# Point defects in crystals that contain silicon and their distance to the site's neighbours and change in volume per atom

The distance to the site's neighbours and change in volume per atom shown here for 6 point defects in crystals that contain silicon were obtained by calculation, with SOGGA as the method and VASP as the program.

```json
[
  {"crystal": "HfSiO4", "crystal structure": "I4_1/amd", "defect": "Ru-doped, cell of 48 atoms", "mean distance to neighbours (Å)": 2.2017, "change in volume (%)": -0.411},
  {"crystal": "CoSi", "crystal structure": "P2_13", "defect": "12.5% Be", "mean distance to neighbours (Å)": 2.4877, "change in volume (%)": -1.471},
  {"crystal": "Si", "crystal structure": "Cmcm", "defect": "Ni-doped, cell of 36 atoms", "mean distance to neighbours (Å)": 2.2435, "change in volume (%)": -1.256},
  {"crystal": "Mn3Si", "crystal structure": "Fm-3m", "defect": "16.7% Co", "mean distance to neighbours (Å)": 2.3990, "change in volume (%)": -0.964},
  {"crystal": "SiB3", "crystal structure": "Imma", "defect": "Se-doped, cell of 64 atoms", "mean distance to neighbours (Å)": 2.0551, "change in volume (%)": 0.953},
  {"crystal": "Si3N4", "crystal structure": "P31c", "defect": "Se-doped, cell of 28 atoms", "mean distance to neighbours (Å)": 1.9565, "change in volume (%)": 2.878}
]
```

As a rule, though not a strict one, the crystals with a larger change in volume per atom are those with a smaller distance to the site's neighbours. One exception is Mn3Si with 16.7% Co compared with Ni-doped Si. Although the change in volume per atom of Mn3Si with 16.7% Co is larger, at -0.964 % against -1.256 %, its distance to the site's neighbours of 2.3990 Å is larger than the 2.2435 Å of Ni-doped Si. The change in volume per atom spans from -1.471 % for CoSi with 12.5% Be up to 2.878 % for Se-doped Si3N4.